Calculated values (PBEsol, VASP) of the minimum optical phonon frequency, band gap and maximum zone-centre phonon frequency without LO shift for 7 crystals of four elements follow.

| crystal | structure | min. optical phonon at Γ (cm⁻¹) | band gap (eV) | max. phonon at Γ, no LO shift (cm⁻¹) |
|---|---|---|---|---|
| CdHgPBr | Pmm2 | 50.3 | 0.905 | 371.3 |
| Cu2ZnSnSe4 | I-42m | 54.8 | 0.000 | 222.9 |
| LuCuHgAs2 | P3m1 | 46.0 | 0.000 | 213.6 |
| Tl2SnAs2S6 | P-3 | 34.1 | 0.949 | 384.4 |
| Sc3AlGaN5 | I4mm | 89.4 | 0.222 | 753.6 |
| LiCdAuSn | F-43m | 89.4 | 0.000 | 257.2 |
| ZnIn4CdO8 | F-43m | 76.8 | 1.059 | 614.9 |

On the whole, sorting by maximum zone-centre phonon frequency without LO shift also sorts by band gap, with some departures. Sc3AlGaN5 goes against this: its maximum zone-centre phonon frequency without LO shift is higher than that of Tl2SnAs2S6 (753.6 cm⁻¹ against 384.4 cm⁻¹), yet its band gap is smaller (0.222 eV against 0.949 eV). Band gaps from PBEsol are usually smaller than measured ones.